## Computed band gap and maximum zone-centre phonon frequency without LO shift for crystals of space group P-4m2 that contain selenium

With PBE in CP2K 2026.2, the band gap and maximum zone-centre phonon frequency without LO shift were calculated for 8 crystals of space group P-4m2 that contain selenium. The table collects the results. No calculation is needed for the mean atomic mass, which follows from the formula alone.

| crystal | band gap (eV) | mean atomic mass (u) | max. phonon at Γ, no LO shift (cm⁻¹) |
|---|---|---|---|
| ZnCdSe2 | 0.668 | 84 | 174.84 |
| ZrSnSe4 | 0.000 | 88 | 221.63 |
| ZrHfSe4 | 0.288 | 98 | 225.79 |
| LuTaSe4 | 0.000 | 112 | 218.56 |
| CdPbSe2 | 0.713 | 119 | 148.70 |
| Pb2TeSe | 0.302 | 155 | 117.75 |
| HfSiSe4 | 0.000 | 87 | 247.36 |
| ZrHf3Se8 | 0.210 | 105 | 229.84 |

Sorting by maximum zone-centre phonon frequency without LO shift brings out a trend: the band gap is mostly smaller where the maximum zone-centre phonon frequency without LO shift is higher, even if not in every case. For ZrHfSe4 and LuTaSe4 the tendency is reversed: maximum zone-centre phonon frequency without LO shift 225.79 cm⁻¹ against 218.56 cm⁻¹, band gap 0.288 eV against 0.000 eV, so ZrHfSe4 has the higher maximum zone-centre phonon frequency without LO shift but the larger band gap.